### Results for point defects in crystals that contain selenium: distance to the site's neighbours, maximum gap near the Fermi level and substitution energy

The values below are distance to the site's neighbours, maximum gap near the Fermi level and substitution energy of 7 point defects in crystals that contain selenium, computed with PBEsol as implemented in the unnamed code.

| crystal | crystal structure | defect | mean distance to neighbours (Å) | max. gap near the Fermi level (eV) | substitution energy (eV) |
|---|---|---|---|---|---|
| Ga2Se2S | Imm2 | Te-doped, cell of 45 atoms | 2.6108 | 1.236 | 0.619 |
| Mo4Te4SeS3 | – | W-doped, sheet, cell of 48 atoms | 2.5744 | 1.228 | 0.414 |
| PtGeSe2S2 | – | I-doped, sheet, cell of 36 atoms | 2.8171 | 0.947 | 0.624 |
| Mg2Zn2HgSe5 | I-4m2 | P-doped, cell of 50 atoms | 2.4520 | 0.918 | 2.830 |
| BiSbTeSe2 | – | Cl-doped, sheet, cell of 35 atoms | 3.1811 | 0.750 | −0.570 |
| InAg2BSe4 | I-4 | Tl-doped, cell of 32 atoms | 2.6852 | 0.285 | 0.869 |
| Cd2TeSe | P3m1 | Zn-doped, cell of 32 atoms | 2.5859 | 0.209 | −0.122 |

The maximum gap near the Fermi level does not follow the distance to the site's neighbours in any clear way here. In distance to the site's neighbours, Te-doped Ga2Se2S and Zn-doped Cd2TeSe are close, at 2.6108 Å and 2.5859 Å, yet in maximum gap near the Fermi level they are well apart, at 1.236 eV and 0.209 eV. A mean maximum gap near the Fermi level of 1.137 eV holds for the 3 crystals that contain sulfur, and a mean of 0.540 eV for all others. The maximum gap near the Fermi level ranges from 0.209 eV for Zn-doped Cd2TeSe to 1.236 eV for Te-doped Ga2Se2S. The energies listed are for neutral defects, where atoms are exchanged with the pure elements.